## Crystals of two elements: Fermi velocity, mean nearest-neighbour distance and density of states near the Fermi level

This table covers 11 crystals of two elements. For each, it gives the Fermi velocity, mean nearest-neighbour distance and density of states near the Fermi level. We calculated them with r2SCAN+rVV10 in VASP.

```
crystal            mean Fermi velocity (×10⁵ m/s)  mean nearest-neighbour distance (Å)  DOS within 0.2 eV of the Fermi level (states/eV per atom)
YTl (CsCl type)                               4.4                                 3.26                                                      0.643
AuPd (R-3m)                                   5.5                                 2.82                                                      0.579
ZrSi (rock salt)                              4.7                                 2.70                                                      0.219
VIr3 (Cu3Au type)                             5.2                                 2.69                                                      0.482
ScS (NiAs type)                               4.4                                 2.62                                                      0.530
NbSi (Cmmm)                                   7.8                                 2.59                                                      0.480
ScCl (R-3m)                                   1.1                                 2.58                                                      1.553
Mo2N (R-3m)                                   4.1                                 2.15                                                      0.536
NbB2 (P6/mmm)                                 8.5                                 2.01                                                      0.323
MoB2 (P6/mmm)                                 6.7                                 1.96                                                      0.475
HS (wurtzite)                                 6.4                                 1.35                                                      0.450
```

- The Fermi velocity is highest for NbB2, at 8.5 ×10⁵ m/s. It is lowest for ScCl, at 1.1 ×10⁵ m/s.
- The density of states near the Fermi level and the Fermi velocity tend to move in opposite directions. A higher density of states near the Fermi level usually goes with a lower Fermi velocity.
- NbSi and ZrSi break the pattern. The density of states near the Fermi level is 0.480 states/eV per atom for NbSi and 0.219 states/eV per atom for ZrSi. The Fermi velocity is 7.8 ×10⁵ m/s for NbSi and 4.7 ×10⁵ m/s for ZrSi, so that of NbSi is higher.
- AuPd and ScS also break the trend. AuPd has the higher density of states near the Fermi level, 0.579 states/eV per atom compared with 0.530 states/eV per atom. But its Fermi velocity, 5.5 ×10⁵ m/s, is higher than the 4.4 ×10⁵ m/s of ScS.